# Calculated volume per atom and density for crystals that contain tellurium

We calculate the volume per atom and density of 9 crystals that contain tellurium with PBE+D3(BJ), running VASP 6.6.1, and collect the results in this table. We derive the mean atomic mass from the chemical formula, not from the calculations.

```
crystal,volume per atom (Å³),density (g/cm³),mean atomic mass (u)
P2Te2O (P4/nmm),19.63,5.637,66.6
TaNb3TeS7 (Cm),19.68,5.709,67.6
Nb2W2TeSe2S5 (Pm),19.63,7.043,83.3
TeSe5 (P1),25.49,5.672,87.1
Bi4TeS5 (C2/m),26.88,6.944,112.4
Re3TeSe4S (Cm),19.94,9.569,114.9
Hf4Te3Se3S2 (P3m1),25.24,7.663,116.5
Re4Te5Se3 (Pm),22.42,9.996,135.0
Bi3Te2Se (P-3m1),32.10,8.287,160.2
```

In most cases, a crystal whose mean atomic mass is higher also has a larger volume per atom. Re4Te5Se3 breaks the pattern relative to Bi4TeS5. Its mean atomic mass is higher (135.0 u against 112.4 u), while its volume per atom is smaller (22.42 Å³ against 26.88 Å³). With mean atomic masses of 114.9 u and 116.5 u, Re3TeSe4S and Hf4Te3Se3S2 are almost alike in this respect. Their volumes per atom, 19.94 Å³ and 25.24 Å³, are not.

Some of these crystals exist only on paper, and the calculations do not show whether all of them can be made.